For 8 crystals that contain platinum I calculated the density of states near the Fermi level and mean nearest-neighbour distance with WC, using ABINIT, and collected the results in the table below.

```
crystal      structure  DOS within 0.2 eV of the Fermi level (states/eV per atom)  mean nearest-neighbour distance (Å)
LiMgPtSn         F-43m                                                       0.27                               2.7850
AlPt         CsCl type                                                       0.34                               2.6565
LiInPtSn         F-43m                                                       0.27                               2.8577
LiCdPtSn         F-43m                                                       0.24                               2.8232
Nb3Pt            Pm-3n                                                       1.23                               2.6468
LiAlPtSn         F-43m                                                       0.24                               2.7584
Al2Pt     antifluorite                                                       0.39                               2.5581
AgPt         CsCl type                                                       1.22                               2.7468
```

The mean nearest-neighbour distance hardly separates LiAlPtSn (2.7584 Å) from AgPt (2.7468 Å), but the density of states near the Fermi level does: 0.24 states/eV per atom for the first and 1.22 states/eV per atom for the second. There is a general tendency for the density of states near the Fermi level to be lower when the mean nearest-neighbour distance is larger, but it is a tendency, not a strict rule. For LiInPtSn and LiAlPtSn, the mean nearest-neighbour distance is 2.8577 Å and 2.7584 Å, and the density of states near the Fermi level is 0.27 states/eV per atom and 0.24 states/eV per atom. Here the crystal with the larger mean nearest-neighbour distance has the higher density of states near the Fermi level, against the tendency.